**Results for films with (100) faces that contain silicon: density of states near the Fermi level, work function and surface energy**

We calculated the density of states near the Fermi level, work function and surface energy of 11 films with (100) faces that contain silicon with PBEsol, running Quantum ESPRESSO 7.5, and the values are set out in the table below.

| crystal | crystal structure | film | DOS within 0.2 eV of the Fermi level (states/eV per atom) | work function (eV) | surface energy (J/m²) |
|---|---|---|---|---|---|
| NiIrSi2(100) | Pmn2_1 | 5.2 Å | 0.4 | 4.880 | 2.2 |
| Si2GeC(100) | Pmn2_1 | 5.1 Å | 0.4 | 4.870 | 1.4 |
| NiPtSi2(100) | Pmn2_1 | 5.3 Å | 0.5 | 4.764 | 1.8 |
| NiPdSiGe(100) | Pmn2_1 | 6.9 Å | 0.4 | 4.645 | 1.6 |
| Pd4SiGe(100) | C2/m | 9.9 Å | 0.4 | 4.593 | 1.2 |
| TiCoNiSi2(100) | I-4m2 | 7.1 Å | 0.9 | 4.516 | 2.5 |
| V3Co2RuSi3(100) | Imm2 | 5.8 Å | 1.0 | 4.515 | 2.1 |
| SiGe2C(100) | Pmn2_1 | 6.2 Å | 0.2 | 4.448 | 1.3 |
| NbWSi4(100) | Cmmm | 6.8 Å | 0.8 | 4.269 | 2.4 |
| HfTiSi2(100) | Pmn2_1 | 5.5 Å | 0.5 | 4.003 | 2.1 |
| LaCu2Si2(100) | I4/mmm | 4.1 Å | 0.4 | 3.800 | 1.6 |

The highest surface energy in the table was that of TiCoNiSi2(100), 2.5 J/m², and the lowest was that of Pd4SiGe(100), 1.2 J/m². Crystals with a higher density of states near the Fermi level tended to have a higher surface energy as well. This did not hold for NiPtSi2(100) and NiIrSi2(100). The density of states near the Fermi level of NiPtSi2(100) was higher (0.5 states/eV per atom against 0.4 states/eV per atom), while its surface energy was lower (1.8 J/m² against 2.2 J/m²). The mean surface energy was 1.4 J/m² for the 4 crystals that contain germanium and 2.1 J/m² for the others.